**Results for crystals of space group P-6m2 that contain lead: elastic constant C33, minimum optical phonon frequency and volume per atom**

Each row below is one of 7 crystals of space group P-6m2 that contain lead, with its elastic constant C33, minimum optical phonon frequency and volume per atom as calculated by UPET using PET-OMAD-S.

| crystal | C33 (GPa) | min. optical phonon at Γ (cm⁻¹) | volume per atom (Å³) |
|---|---|---|---|
| Ti6InPb | 183.3 | 40 | 17.70 |
| V6GePb | 297.0 | 68 | 14.35 |
| GaIr2Pb | 261.4 | 102 | 18.52 |
| Sc2Pb2P2C | 108.6 | 42 | 21.62 |
| La2Cu2SnPb | 70.2 | −69 | 24.10 |
| Ge2PbC | 149.7 | 34 | 20.64 |
| Cd3Pb3B2C2 | 105.9 | −41 | 19.11 |

Among the crystals in the table, GaIr2Pb has the highest minimum optical phonon frequency at 102 cm⁻¹, and La2Cu2SnPb has the lowest at −69 cm⁻¹. Crystals with a higher minimum optical phonon frequency tend to have a higher elastic constant C33 as well, though not in every case. The trend does not hold for GaIr2Pb and V6GePb. GaIr2Pb has a higher minimum optical phonon frequency than V6GePb (102 cm⁻¹ and 68 cm⁻¹). Its elastic constant C33 of 261.4 GPa is still lower than the 297.0 GPa of V6GePb. Some entries in the phonon table may be negative. These are imaginary frequencies, and their presence means that the structure is not stable in this form.